The following table gives the surface energy, net spin moment per atom, density of states near the Fermi level and work function of 17 films with (100) faces, as calculated with PBE in VASP 6.6.1.

```
crystal,crystal structure,film,surface energy (J/m²),net moment per atom (μB),DOS within 0.2 eV of the Fermi level (states/eV per atom),work function (eV)
PrSbTe(100),P4/nmm,4.4 Å,0.448,0.7,1.765,4.88
CoPd(100),C2/m,8.7 Å,1.528,1.1,1.304,4.90
CaCo2As2(100),I4/mmm,8.0 Å,1.038,0.0,0.668,4.23
TiVO4(100),I-4m2,3.8 Å,0.398,0.1,0.570,4.80
NiPd(100),C2/m,4.3 Å,1.495,0.6,1.727,5.07
FeNi4(100),C2/m,3.6 Å,2.280,1.1,1.567,4.87
MnGaNi2(100),I4/mmm,3.8 Å,1.694,1.1,0.593,4.25
Fe3Ni2Pt(100),Cmmm,3.7 Å,2.176,1.8,1.040,4.68
MgMnGe(100),P4/nmm,9.7 Å,1.308,0.8,0.784,4.22
Ni2Pt(100),Immm,5.3 Å,2.083,0.7,1.925,4.80
Fe2CoNi3(100),C2,6.1 Å,2.031,1.6,1.161,4.88
NbVO4(100),P-42_1m,4.7 Å,0.850,0.3,0.418,5.19
Mn2AlAs(100),P2_1,9.4 Å,1.340,1.1,0.717,4.23
FeRh2Sb(100),I4/mmm,6.1 Å,1.459,0.9,0.920,4.48
Fe2Co5(100),C2/m,11.8 Å,2.634,2.0,1.126,4.25
Co2Cu(100),I4/mmm,6.4 Å,2.090,1.1,0.949,4.37
MnGaGe(100),P4/nmm,5.9 Å,1.120,1.0,0.742,4.51
```

In most cases, a larger net spin moment per atom was accompanied by a higher surface energy. An exception to this tendency was Mn2AlAs(100): its net spin moment per atom was larger than that of Ni2Pt(100) (1.1 μB against 0.7 μB), yet its surface energy was lower (1.340 J/m² against 2.083 J/m²). Of the crystals in the table, Fe2Co5(100) had the largest net spin moment per atom, at 2.0 μB, and CaCo2As2(100) the smallest, at 0.0 μB. The 5 crystals that contain iron had a mean net spin moment per atom of 1.5 μB, against 0.7 μB for the others.